## Bismuth-doped crystals: substitution energy, change in volume per atom and maximum gap near the Fermi level

The following table contains calculated values of the substitution energy, change in volume per atom and maximum gap near the Fermi level for 12 bismuth-doped crystals. The calculations were carried out in the unnamed plane-wave code with PBEsol.

```
crystal	crystal structure	defect	substitution energy (eV)	change in volume (%)	max. gap near the Fermi level (eV)
Ag2GeS3	Cmc2_1	Bi-doped, cell of 36 atoms	1.0	1.668	0.468
Mg2Si2AsP3	C2	Bi-doped, cell of 64 atoms	1.3	0.931	0.971
Al2CuAgTe4	I-4	Bi-doped, cell of 32 atoms	1.6	0.502	0.774
GaP	zinc blende	Bi-doped, cell of 32 atoms	1.6	2.845	1.059
ZnCdHg2Te4	I-4	Bi-doped, cell of 32 atoms	1.7	2.535	0.296
Cu2SiS3	Cc	Bi-doped, cell of 36 atoms	1.9	3.499	1.128
Mg2ZnCdO4	Pmm2	Bi-doped, cell of 32 atoms	2.7	5.599	1.545
Sr2SnO4	Cmce	Bi-doped, cell of 28 atoms	3.0	4.082	1.905
ZnS	zinc blende	Bi-doped, cell of 32 atoms	3.9	3.034	1.167
Si3SnO8	Immm	Bi-doped, cell of 48 atoms	4.5	1.993	1.587
HfTi3O8	Cm	Bi-doped, cell of 36 atoms	7.2	3.964	1.231
TiO2	I4_1/amd	Bi-doped, cell of 30 atoms	7.7	4.995	1.237
```

For most entries, a larger maximum gap near the Fermi level is accompanied by a higher substitution energy. This does not hold for Bi-doped Mg2Si2AsP3 and Bi-doped ZnCdHg2Te4. The maximum gap near the Fermi level of Bi-doped Mg2Si2AsP3 is larger (0.971 eV against 0.296 eV), but its substitution energy is lower (1.3 eV against 1.7 eV).

For the 5 crystals that contain oxygen, the mean substitution energy is 5.0 eV. For the remaining crystals it is 1.9 eV. The highest substitution energy in the table is found for Bi-doped TiO2 (7.7 eV), the lowest for Bi-doped Ag2GeS3 (1.0 eV). For the defect energies, neutral defects were assumed, and atoms were taken as exchanged with the pure elements.